**Bulk moduli for a set of crystals of space group Pm**

The table lists bulk moduli for 11 crystals of space group Pm, calculated with MACE-MPA-0 in MACE 0.3.16. Mean atomic mass is given for reference and is fixed by the formula of each crystal.

```
crystal	mean atomic mass (u)	bulk modulus (GPa)
TaNbC2	74	271.4
Fe3CoB4	34	256.0
HfSi2GeO8	36	238.8
NiPd3Pt2Si2Ge	100	173.9
Zr4CoNi3Si4	59	158.2
Mn3Ni3Sn2	72	105.2
Mg3CdCu4O8	35	105.0
CdSnH2O4	37	96.1
Li4Cd2SiGeO8	30	79.6
MgZnCd2Se4	79	44.2
MgHg5Se3S3	113	43.7
```

Of all entries, TaNbC2 shows the highest bulk modulus (271.4 GPa) and MgHg5Se3S3 the lowest (43.7 GPa). Sorting the entries by mean atomic mass does not produce any clear trend in bulk modulus. Separating the 3 crystals that contain magnesium from the others gives mean bulk moduli of 64.3 GPa and 172.4 GPa, respectively.